The table lists density of states near the Fermi level and density for 8 crystals of the Cu3Au type. All values were calculated with SCAN in VASP 6.6.1.

```
crystal  DOS within 0.2 eV of the Fermi level (states/eV per atom)  density (g/cm³)
K3Sr                                                         1.001            1.221
Rb3Sr                                                        1.056            1.766
Cs3Sr                                                        1.244            2.133
Li3As                                                        0.449            2.598
MgAg3                                                        0.272            8.460
TiRh3                                                        0.851           10.807
HgBi3                                                        0.666           11.646
Ta3Ni                                                        1.124           15.687
```

Knowing the density of states near the Fermi level of a crystal in this table says little about its density. The density is highest for Ta3Ni (15.687 g/cm³) and lowest for K3Sr (1.221 g/cm³).